For 8 crystals that contain palladium, the volume per atom and density were calculated with LDA, using VASP 6.6.1, and are listed below. Unlike the other columns, the mean atomic mass comes directly from the formula. The densities here are probably slightly too high, since LDA usually gives volumes slightly smaller than measured.

| crystal | structure | volume per atom (Å³) | mean atomic mass (u) | density (g/cm³) |
|---|---|---|---|---|
| Au3Pd | ReO3 type | 30.1 | 174.33 | 9.63 |
| PdTe2 | CdI2 type | 23.4 | 120.54 | 8.56 |
| PdSn | Pnma | 18.5 | 112.56 | 10.09 |
| Mg5Pd | P-62m | 18.3 | 37.99 | 3.44 |
| Nb3Pd | Cmmm | 16.3 | 96.28 | 9.82 |
| Nb5Pd3 | R-3m | 16.0 | 97.97 | 10.19 |
| PdPt | Fd-3m | 14.5 | 150.75 | 17.29 |
| CuPd | R-3m | 12.7 | 84.98 | 11.08 |

The volume per atom ranges from 12.7 Å³ for CuPd to 30.1 Å³ for Au3Pd. As a tendency, the crystals with the larger volumes per atom have the lower densities. Au3Pd and Mg5Pd depart from this tendency. The volume per atom of Au3Pd is larger (30.1 Å³ against 18.3 Å³), but its density is higher (9.63 g/cm³ against 3.44 g/cm³). Au3Pd is denser than Mg5Pd because its atoms are heavier on average (174.33 u against 37.99 u). Its larger volume per atom does not offset this. For PdSn and Mg5Pd, the volume per atom nearly coincides (18.5 Å³, 18.3 Å³), while the density separates them (10.09 g/cm³, 3.44 g/cm³).